Computed substitution energy and density of states near the Fermi level for arsenic-doped crystals

The following table gives substitution energy and density of states near the Fermi level for 12 arsenic-doped crystals. The values were obtained with PBEsol, as implemented in GPAW.

| crystal | crystal structure | defect | substitution energy (eV) | DOS within 0.4 eV of the Fermi level (states/eV per atom) |
|---|---|---|---|---|
| Cr3Si | Pm-3n | As-doped, cell of 32 atoms | 0.9 | 0.70 |
| Zr10Sn7 | P-31m | As-doped, cell of 34 atoms | −2.5 | 0.61 |
| NiBi | NiAs type | As-doped, cell of 32 atoms | −0.2 | 0.60 |
| Ca2Au2Pb | P4/mbm | As-doped, cell of 30 atoms | −0.1 | 0.40 |
| TiSb2 | I4/mcm | As-doped, cell of 24 atoms | −0.1 | 0.40 |
| ZrTiSi2 | Pmc2_1 | As-doped, cell of 32 atoms | 0.2 | 0.38 |
| GeSb2Te2Se2 | R-3m | As-doped, cell of 28 atoms | 0.7 | 0.33 |
| TiMoP2 | Imm2 | As-doped, cell of 36 atoms | 0.8 | 0.29 |
| WSiGe | Cm | As-doped, cell of 36 atoms | 1.0 | 0.22 |
| W3Si5Ge | Cm | As-doped, cell of 27 atoms | 1.2 | 0.18 |
| Hg2TeS | R3m | As-doped, cell of 28 atoms | 0.7 | 0.18 |
| WMoSi4 | P2_1/m | As-doped, cell of 24 atoms | 1.2 | 0.17 |

The mean substitution energy is 1.1 eV for the 3 crystals that contain tungsten and 0.0 eV for all others. As a tendency, the density of states near the Fermi level is lower for the crystals with a higher substitution energy. The tendency fails for As-doped Cr3Si and As-doped ZrTiSi2. Although As-doped Cr3Si has the higher substitution energy, 0.9 eV against 0.2 eV, its density of states near the Fermi level of 0.70 states/eV per atom is higher than the 0.38 states/eV per atom of As-doped ZrTiSi2.

Energies of the neutral defects are referenced to the pure elements, with which atoms are exchanged.